### Calculated substitution energy and maximum gap near the Fermi level of arsenic-doped crystals that contain sulfur

The following table holds the substitution energy and maximum gap near the Fermi level of 17 arsenic-doped crystals that contain sulfur. All values come from calculations with PBE in VASP 6.6.1.

```
crystal         crystal structure                                                               defect  substitution energy (eV)  max. gap near the Fermi level (eV)
Li8S3O                      Pm-3m                                           As-doped, cell of 48 atoms                       4.2                                 2.2
CaS                          R-3m  As-doped, +1.2% biaxial strain in the (111) plane, cell of 32 atoms                       3.4                                 1.6
K2S                  antifluorite                                           As-doped, cell of 24 atoms                       2.9                                 1.4
ZnBeS2                       P3m1   As-doped, −3% biaxial strain in the (0001) plane, cell of 36 atoms                       2.8                                 2.7
MgHgS2                        R3m                                           As-doped, cell of 28 atoms                       2.7                                 0.6
Al2S3                        P6_1                                           As-doped, cell of 30 atoms                       2.5                                 1.4
ZnS                   zinc blende                                           As-doped, cell of 32 atoms                       2.5                                 1.7
MgZnSeS                      Pmm2                                           As-doped, cell of 32 atoms                       2.4                                 1.1
LiGaS2                      I-42d                                           As-doped, cell of 32 atoms                       2.4                                 1.7
Zn3Cd3Se2S4                  P3m1                                           As-doped, cell of 36 atoms                       2.3                                 0.7
TaCu3S4                     P-43m                                           As-doped, cell of 32 atoms                       1.9                                 1.7
Zn3Cd8HgSe10S2                 P1                                           As-doped, cell of 24 atoms                       1.7                                 0.4
NaS2                        I-42d                                           As-doped, cell of 24 atoms                       1.7                                 0.9
Zn5HgSe3S3                   P3m1                                           As-doped, cell of 36 atoms                       1.5                                 0.5
Pb2SeS                       R-3m                                           As-doped, cell of 28 atoms                       1.4                                 0.4
Mg2Zn3SnSe3S3                P31m                                           As-doped, cell of 36 atoms                       1.3                                 0.3
Ag4SeS                       Amm2                                           As-doped, cell of 24 atoms                       1.1                                 0.3
```

The substitution energy and the maximum gap near the Fermi level tend to move together: where the substitution energy is higher, the maximum gap near the Fermi level is usually larger too. A case that does not fit is the comparison of As-doped MgHgS2 (substitution energy 2.7 eV, maximum gap near the Fermi level 0.6 eV) with As-doped TaCu3S4 (substitution energy 1.9 eV, maximum gap near the Fermi level 1.7 eV), where the higher substitution energy is accompanied by a smaller maximum gap near the Fermi level. The mean maximum gap near the Fermi level is 0.5 eV among the 7 crystals that contain selenium and 1.6 eV among the others.

The protocol considers neutral defects only and references their energies to the pure elements for the exchanged atoms.